Table of longitudinal speed of sound, bulk modulus, shear modulus and minimum optical phonon frequency for crystals that contain oxygen

This entry covers 18 crystals that contain oxygen. Their longitudinal speed of sound, bulk modulus, shear modulus and minimum optical phonon frequency were calculated with MACE-MPA-0, using MACE.

```
crystal     structure  longitudinal speed of sound (km/s)  bulk modulus (GPa)  shear modulus (GPa)  min. optical phonon at Γ (cm⁻¹)
TaSn2BiO6         R-3                                 3.6                72.9                 19.8                           -94.67
MnFeBi2O6         R-3                                 4.5               105.0                 45.6                           100.85
Na6SbAsO8         P23                                 4.5                45.5                 14.1                            27.36
SnSiO4             Pc                                 4.6                38.2                 28.1                            53.87
Cd4SiSnO8       F-43m                                 5.1               123.8                 35.0                            49.27
Y2HfGeO7           Cm                                 5.5               110.1                 35.9                            93.93
NaSr2BrO6       Fm-3m                                 5.7                92.5                 50.6                           -85.86
K2TaBiO6       P4/mmm                                 5.8               110.8                 80.1                          -154.17
Ta2Ge2O7        Fd-3m                                 6.0               147.2                 79.6                          -310.04
Ba2HfRuO6      P4/mmm                                 6.0               164.0                 82.5                            86.28
La3Ge2N3O4       Immm                                 6.1               156.2                 78.7                            50.77
LaSc2TiO6          R3                                 6.4               134.5                 50.1                           103.59
ScInO3       P6_3/mmc                                 6.4               141.4                 55.6                            67.31
Mg4HfSnO8        C2/m                                 6.7               137.4                 68.0                            95.21
Sc3InO6            Cm                                 6.8               143.2                 51.8                            65.58
SrCaZr2O6        Cmmm                                 7.4               148.5                 85.8                          -115.79
LaAl3O6            R3                                 7.9               188.1                 95.4                           130.51
VSiO4          I4_1md                                 9.8               247.8                128.9                           170.22
```

The longitudinal speed of sound is highest for VSiO4, with 9.8 km/s. It is lowest for TaSn2BiO6, with 3.6 km/s. A higher longitudinal speed of sound usually goes with a higher bulk modulus here. This is a tendency, not a strict rule. Mg4HfSnO8 has a higher longitudinal speed of sound than Ba2HfRuO6, at 6.7 km/s against 6.0 km/s. Yet its bulk modulus is lower, at 137.4 GPa against 164.0 GPa. Split the table into the 3 crystals that contain bismuth and the rest. The mean longitudinal speed of sound is 4.6 km/s for the first group and 6.3 km/s for the second.

Phonon frequencies with a minus sign are imaginary frequencies. The presence of an imaginary frequency indicates that the structure is not stable in its current form.